# The Fermi velocity and maximum atomic spin moment of crystals that contain oxygen

Listed below are 6 crystals that contain oxygen together with their Fermi velocity and maximum atomic spin moment, as calculated in VASP at the r2SCAN+rVV10 level. The crystal structures had been relaxed beforehand with a different method, PBE. The mean atomic mass in the table is not a calculated result. It follows directly from the chemical formula.

<table>
<tr><th>crystal</th><th>structure</th><th>mean Fermi velocity (×10⁵ m/s)</th><th>mean atomic mass (u)</th><th>max. spin moment of an atom (μB)</th></tr>
<tr><td>Eu2SeO</td><td>R-3m</td><td>1.38</td><td>99.7</td><td>6.54</td></tr>
<tr><td>FeNiO2</td><td>P4/mmm</td><td>1.45</td><td>36.6</td><td>3.78</td></tr>
<tr><td>LiMnO2</td><td>R3m</td><td>1.48</td><td>23.5</td><td>3.80</td></tr>
<tr><td>EuMnO2</td><td>R-3m</td><td>1.50</td><td>59.7</td><td>6.46</td></tr>
<tr><td>GdYO2</td><td>R3m</td><td>1.94</td><td>69.5</td><td>6.90</td></tr>
<tr><td>CaCoO2</td><td>P4/mmm</td><td>3.14</td><td>32.8</td><td>2.06</td></tr>
</table>

The maximum atomic spin moment and the mean atomic mass tend to rise together: a larger maximum atomic spin moment mostly goes with a higher mean atomic mass. One case running against this is LiMnO2, whose maximum atomic spin moment (3.80 μB) exceeds that of FeNiO2 (3.78 μB) while its mean atomic mass (23.5 u) is lower than that of FeNiO2 (36.6 u). For the maximum atomic spin moment, the extremes are GdYO2 (6.90 μB) and CaCoO2 (2.06 μB), the former being the largest and the latter the smallest.